### Worked example: work function, surface energy and band gap of films with (11-20) faces that contain aluminium

We look at 8 films with (11-20) faces that contain aluminium. The table gives their work function, surface energy and band gap. The values were calculated in SIESTA 5.4.2 with PBE.

| crystal | crystal structure | film | work function (eV) | surface energy (J/m²) | band gap (eV) |
|---|---|---|---|---|---|
| AlInSbN(11-20) | P3m1 | 5.9 Å | 4.62 | 0.39 | 0.00 |
| Li5Al4(11-20) | P-3m1 | 4.5 Å | 2.59 | 0.81 | 0.00 |
| AlAg(11-20) | R-3m | 5.9 Å | 3.77 | 0.91 | 0.00 |
| CaAlSi(11-20) | P-6m2 | 8.4 Å | 3.87 | 1.04 | 0.00 |
| Al3Ni(11-20) | R-3m | 7.2 Å | 3.99 | 1.35 | 0.00 |
| Al4CuIr(11-20) | R-3m | 8.3 Å | 4.24 | 1.49 | 0.00 |
| NbAl(11-20) | WC type | 7.3 Å | 3.53 | 1.91 | 0.00 |
| Al2Ni3Cu3(11-20) | R-3m | 4.1 Å | 4.53 | 1.92 | 0.00 |

The surface energy and the work function show no clear relation in this table. Of all the crystals, Al2Ni3Cu3(11-20) has the highest surface energy. It is 1.92 J/m². At the other end stands AlInSbN(11-20), with 0.39 J/m². The surface energy of NbAl(11-20) is 1.91 J/m², close to the 1.92 J/m² of Al2Ni3Cu3(11-20). The work function, however, is 3.53 eV for NbAl(11-20) and 4.53 eV for Al2Ni3Cu3(11-20).